**Young's modulus and formation energy in crystals of space group Pmm2**

For 7 crystals of space group Pmm2, the Young's modulus and formation energy given below were calculated with PBEsol, using GPAW.

| crystal | Young's modulus (GPa) | formation energy (eV/atom) |
|---|---|---|
| Al4Bi2SbP | 72 | -0.062 |
| GaIn3As4 | 75 | -0.219 |
| Mg3CdTe2SeS | 38 | -0.887 |
| AlBSbAs | 120 | 0.181 |
| YAgSO | 96 | -1.676 |
| Al2SbAs | 85 | -0.253 |
| Zn4TeSe2S | 74 | -0.612 |

Of the crystals listed, AlBSbAs has the highest formation energy (0.181 eV/atom) and YAgSO the lowest (-1.676 eV/atom). For these crystals, the formation energy and the Young's modulus appear unrelated.

Some of the crystals considered exist only on paper, and calculations of this type do not show whether all of them can be produced.